## Crystals with the bcc structure compared by density and volume per atom

We calculate the density and volume per atom of 10 crystals with the bcc structure. We use revPBE+D3(BJ) and run the calculations in VASP. The table below shows the results.

| crystal | density (g/cm³) | volume per atom (Å³) |
|---|---|---|
| Zn | 7.7 | 14.1 |
| Pd | 12.2 | 14.5 |
| Mo | 10.5 | 15.1 |
| Al | 2.9 | 15.7 |
| Ag | 10.8 | 16.6 |
| Nb | 9.1 | 17.0 |
| Ta | 17.1 | 17.5 |
| In | 7.3 | 26.0 |
| Bi | 11.7 | 29.6 |
| K | 0.9 | 70.8 |

In this table the density and the volume per atom show no clear relation. Mean atomic mass divided by volume per atom gives the density. We take the mass in u and the volume in Å³. Multiplying by 1.6605 then yields g/cm³. K has the largest volume per atom in the table, at 70.8 Å³. Zn has the smallest, at 14.1 Å³.